Point defects in crystals that contain silver compared by maximum shift of a host atom and outward shift of the neighbours

Below are maximum shift of a host atom and outward shift of the neighbours for 14 point defects in crystals that contain silver. All values come from PBEsol calculations run in VASP.

| crystal | crystal structure | defect | max. shift of a host atom (Å) | mean outward shift of neighbours (Å) |
|---|---|---|---|---|
| AgBr | rock salt | Br vacancy, cell of 31 atoms | 0.843 | -0.84 |
| AgO | P4_2/mmc | O vacancy, cell of 31 atoms | 0.246 | -0.24 |
| AlAgTeSe | I2_12_12_1 | Al-on-Te antisite, cell of 32 atoms | 0.216 | -0.06 |
| Ag3Au5 | I4/mmm | Ag vacancy (next to 4 Ag and 8 Au), cell of 31 atoms | 0.078 | -0.04 |
| Ag | R-3m | Ag vacancy (site 2 of 2), cell of 26 atoms | 0.038 | -0.03 |
| In2Ag9Au | P4/mmm | Au-on-In antisite, cell of 24 atoms | 0.034 | -0.02 |
| SrAg2Ge2 | I4/mmm | Ag-on-Sr antisite, cell of 25 atoms | 0.100 | -0.01 |
| YAgAu4 | F-43m | Y-on-Au antisite, cell of 24 atoms | 0.964 | 0.00 |
| ZnAg3 | P6_3/mmc | Ag-on-Zn antisite, cell of 24 atoms | 0.026 | 0.02 |
| InAg5SnSb | Pmm2 | Sn-on-In antisite, cell of 32 atoms | 0.103 | 0.03 |
| Li3Ag | Fm-3m | Li-on-Ag antisite, cell of 32 atoms | 0.079 | 0.08 |
| LiAg2Sn | Heusler | Sn-on-Ag antisite, cell of 32 atoms | 0.304 | 0.10 |
| LiAg3O2 | Ibam | Li vacancy, cell of 23 atoms | 0.268 | 0.20 |
| In5AgSe8 | P-42m | In vacancy (site 2 of 2), cell of 27 atoms | 0.540 | 0.53 |

Knowing the maximum shift of a host atom of a crystal in this table says little about its outward shift of the neighbours. The In vacancy in In5AgSe8 has the largest outward shift of the neighbours in the table (0.53 Å), and the Br vacancy in AgBr has the smallest outward shift of the neighbours (-0.84 Å). Splitting the table by whether the crystals contain indium gives a mean outward shift of the neighbours of 0.18 Å for those 3 and -0.07 Å for the others.